## Crystals of space group Fm-3m that contain oxygen: band gap and effective electron mass

In this example, 7 crystals of space group Fm-3m that contain oxygen are compared. Their band gap and effective electron mass were calculated with r2SCAN, using GPAW 26.7.0. For the relaxation of the crystal structures, which was done before these calculations, PBE had been used. The mean atomic mass is not calculated in the same way as the other columns. It is obtained from the formula alone.

```
crystal    band gap (eV)  electron mass (mₑ)  mean atomic mass (u)
BaSrHf2O6            4.2                0.49                 67.79
Mg2TaAlO6            2.4                0.34                 35.25
K2NbSbO6             2.6                0.34                 38.89
TiSnPb2O6            3.0                0.31                 67.70
K2NbBiO6             0.6                0.24                 47.61
SrCaSn2O6            1.9                0.22                 46.11
Na2NbSbO6            3.1                0.35                 35.66
```

As a rule, crystals with a larger band gap are seen to have a larger effective electron mass as well, although there are exceptions. The trend does not hold everywhere. Compared with Mg2TaAlO6, TiSnPb2O6 has a larger band gap (3.0 eV against 2.4 eV), but its effective electron mass is smaller (0.31 mₑ against 0.34 mₑ). For BaSrHf2O6, the effective electron mass is largest in the table, at 0.49 mₑ. For SrCaSn2O6, it is smallest, at 0.22 mₑ.